**Minimum direct gap, volume per atom and formation energy of crystals that contain tungsten**

Calculations with rev-vdW-DF2 in VASP were carried out for 8 crystals that contain tungsten, and the resulting minimum direct gap, volume per atom and formation energy are collected in the table. Unlike the other columns, the mean atomic mass is taken from the formula rather than from the calculations.

| crystal | structure | minimum direct gap (eV) | mean atomic mass (u) | volume per atom (Å³) | formation energy (eV/atom) |
|---|---|---|---|---|---|
| TiWO5 | Pmc2_1 | 1.286 | 45 | 15.078 | −2.4932 |
| WMoO6 | P2_1/m | 1.972 | 47 | 12.741 | −2.1470 |
| WMoO6 | Pmc2_1 | 2.298 | 47 | 12.729 | −2.1485 |
| WMoS4 | Pmma | 1.466 | 68 | 17.918 | −1.0062 |
| W2Se3S | P-6m2 | 0.730 | 106 | 19.916 | −0.6458 |
| W3MoSe8 | P-6m2 | 1.244 | 107 | 20.587 | −0.5837 |
| WMoTe3S | Pmc2_1 | 0.824 | 116 | 23.785 | −0.3401 |
| WMoTe3Se | P2_1/m | 0.889 | 124 | 24.316 | −0.2556 |

In terms of volume per atom, WMoTe3Se comes out on top with 24.316 Å³, and WMoO6 (Pmc2_1) at the bottom with 12.729 Å³. A larger volume per atom mostly goes together with a higher formation energy in this table. Exceptions exist, such as TiWO5 compared with WMoO6 (P2_1/m). The volume per atom of TiWO5 (15.078 Å³) is larger than that of WMoO6 (P2_1/m) (12.741 Å³), but its formation energy (−2.4932 eV/atom) is lower than −2.1470 eV/atom.